# Calculated bulk modulus, transverse speed of sound and elastic constant C13 for crystals that contain indium

We calculated bulk modulus, transverse speed of sound and elastic constant C13 for 19 crystals that contain indium. All values come from PET-MAD-S 1.6 calculations carried out in UPET.

| crystal | structure | bulk modulus (GPa) | transverse speed of sound (km/s) | C13 (GPa) |
|---|---|---|---|---|
| In2AuSn2Sb | R3m | 51.53 | 1.3 | 43.7 |
| InCu2Pd2SnBi2 | P3m1 | 86.50 | 1.6 | 67.9 |
| Na2InBr2Cl | P3m1 | 21.79 | 1.7 | 17.3 |
| LiIn3Sb2Te2 | P-4m2 | 32.23 | 1.7 | 24.6 |
| InCu2Sb | P-6m2 | 82.89 | 1.8 | 52.9 |
| Ga2In2BiSbP2 | P3m1 | 47.45 | 1.9 | 32.8 |
| In5Sb4As | I-4m2 | 45.85 | 2.0 | 36.4 |
| AlIn2Sb3 | I-4m2 | 45.45 | 2.1 | 35.6 |
| AlGaInSb3 | I4mm | 53.38 | 2.1 | 23.3 |
| AlIn2SbP2 | P-3m1 | 70.77 | 2.1 | 51.1 |
| Ga2InSb3 | P3m1 | 44.96 | 2.1 | 23.8 |
| MgZrInRu | P4mm | 82.56 | 2.5 | 64.6 |
| AlInAs2 | P-4m2 | 62.82 | 2.6 | 49.1 |
| InBSbP | R3m | 77.11 | 3.0 | 36.3 |
| AlGa3In4N8 | P-4 | 164.07 | 3.5 | 134.1 |
| Sc3Al2InN6 | P3m1 | 159.69 | 3.9 | 123.0 |
| ScInN2 | P4/mmm | 195.77 | 4.4 | 125.5 |
| Al3GaInN5 | R3m | 182.14 | 4.6 | 81.6 |
| Sc3InN4 | I4/mmm | 189.12 | 5.0 | 113.5 |

The elastic constant C13 ranges from 17.3 GPa for Na2InBr2Cl to 134.1 GPa for AlGa3In4N8. On the whole, elastic constant C13 and bulk modulus rise together in this table: where the elastic constant C13 is higher, the bulk modulus is mostly higher too. The comparison of AlIn2Sb3 with AlGaInSb3 runs against the tendency: the elastic constant C13 of AlIn2Sb3 is higher (35.6 GPa against 23.3 GPa), whereas its bulk modulus is lower (45.45 GPa against 53.38 GPa). Likewise, In2AuSn2Sb has the higher elastic constant C13 when set against InBSbP, at 43.7 GPa versus 36.3 GPa, while its bulk modulus, at 51.53 GPa, is lower than the 77.11 GPa of InBSbP. Of the crystals in the table, 5 contain nitrogen. Their mean elastic constant C13 is 115.5 GPa, against 40.0 GPa for the others.